Computed values of lattice parameter a, formation energy, density of states near the Fermi level and density for crystals of space group R3m that contain carbon

The table lists the lattice parameter a, formation energy, density of states near the Fermi level and density of 6 crystals of space group R3m that contain carbon, calculated with revPBE in SIESTA.

```
crystal   a (Å)  formation energy (eV/atom)  DOS within 0.2 eV of the Fermi level (states/eV per atom)  density (g/cm³)
Si3Ge3C2   3.59                       0.493                                                       0.16             4.01
Nb2Si3C5   3.21                       0.050                                                       0.40             4.47
Nb2Ge3C5   3.32                       0.411                                                       0.36             5.66
Ge3Sn3C2   3.52                       0.512                                                       0.22             5.79
Ge3Pb3C2   3.61                       0.616                                                       0.27             7.73
Ta3Nb2C5   3.65                      -0.152                                                       0.46             9.61
```

- Crystals with a larger lattice parameter a tend to have a higher density as well, though not without exception.
- The tendency does not hold for Si3Ge3C2 and Nb2Ge3C5. Although Si3Ge3C2 has a larger lattice parameter a (3.59 Å, compared with 3.32 Å), its density is lower: 4.01 g/cm³ against 5.66 g/cm³.
- Averaged over the 3 crystals that contain niobium, the lattice parameter a is 3.39 Å. Over the remaining crystals it is 3.57 Å.
- The largest lattice parameter a in the table belongs to Ta3Nb2C5, the smallest lattice parameter a to Nb2Si3C5.